In the table that follows, each of 15 point defects in crystals that contain sulfur is listed with its defect formation energy and gap between filled and empty levels, as calculated in Quantum ESPRESSO with PBEsol.

| crystal | crystal structure | defect | defect formation energy (eV) | gap between filled and empty levels (eV) |
|---|---|---|---|---|
| Sc4S3O3 | R32 | O vacancy, cell of 29 atoms | 6.2 | 0.19 |
| Bi2SO2 | P-3m1 | Bi vacancy, cell of 29 atoms | 4.8 | 0.00 |
| Zn3SeS2 | R3m | S vacancy (site 4 of 4), cell of 35 atoms | 3.8 | 1.41 |
| CdZnS2 | P3m1 | S vacancy (next to 1 Cd and 3 Zn), cell of 31 atoms | 3.4 | 1.27 |
| Zr2SN2 | P6_3/mmc | N vacancy, cell of 29 atoms | 3.0 | 0.00 |
| Cd2HgS3 | P3m1 | S vacancy (site 6 of 6), cell of 35 atoms | 2.7 | 0.43 |
| Cd4PbS5 | C2/m | S vacancy (next to 4 Cd and 2 Pb), cell of 29 atoms | 2.4 | 0.17 |
| Ge2SeS | – | Ge-on-Se antisite, sheet, cell of 32 atoms | 2.1 | 0.00 |
| MnS | R-3m | H interstitial, cell of 29 atoms | 1.4 | 0.27 |
| Sn2PbSe2S | P-3m1 | Sn vacancy, cell of 23 atoms | 1.2 | 0.00 |
| Li2Sb2Se3S | Cm | Li-on-S antisite, cell of 32 atoms | 1.1 | 0.00 |
| Hg4TeSeS2 | P-4m2 | Hg interstitial, cell of 33 atoms | 1.0 | 0.00 |
| Zn4CdS5 | R3m | Cd-on-Zn antisite (site 1 of 4), cell of 30 atoms | 0.5 | 1.53 |
| Zn4TeSe2S | P-42m | Se-on-S antisite, cell of 32 atoms | 0.2 | 1.03 |
| Hg2SeS | P3m1 | S-on-Se antisite, cell of 36 atoms | 0.0 | 0.00 |

Among the crystals, 4 contain zinc. Their mean gap between filled and empty levels is 1.31 eV, against 0.10 eV for the others. If we compare the gap between filled and empty levels with the defect formation energy, no clear pattern emerges from these crystals. The defects are neutral, and their energies refer to atoms exchanged with the pure elements.